### Lattice parameter a and bulk modulus in crystals of the Cu3Au type

The table below lists the lattice parameter a and bulk modulus of 13 crystals of the Cu3Au type, all of which I calculated with AM05 in SIESTA.

| crystal | a (Å) | bulk modulus (GPa) |
|---|---|---|
| LiLa3 | 5.048 | 27.39 |
| NaIn3 | 4.648 | 31.30 |
| NaPb3 | 4.893 | 32.57 |
| NaSn3 | 4.705 | 39.31 |
| NaCd3 | 4.443 | 39.76 |
| InAg3 | 4.169 | 96.27 |
| Ag3Au | 4.077 | 121.31 |
| Ag3Pt | 4.018 | 139.95 |
| Cu3Ag | 3.703 | 158.83 |
| Fe3Au | 3.710 | 185.49 |
| Co3Au | 3.639 | 199.43 |
| Ni3Au | 3.632 | 206.11 |
| AuPt3 | 3.956 | 248.66 |

- I see a general tendency for the bulk modulus to be lower in crystals whose lattice parameter a is larger.
- Compare AuPt3 and Cu3Ag. Although the lattice parameter a of AuPt3 (3.956 Å) is larger than that of Cu3Ag (3.703 Å), the bulk modulus of AuPt3 (248.66 GPa) is higher than that of Cu3Ag (158.83 GPa).
- The 4 crystals that contain sodium have a mean lattice parameter a of 4.672 Å. The others average 3.995 Å.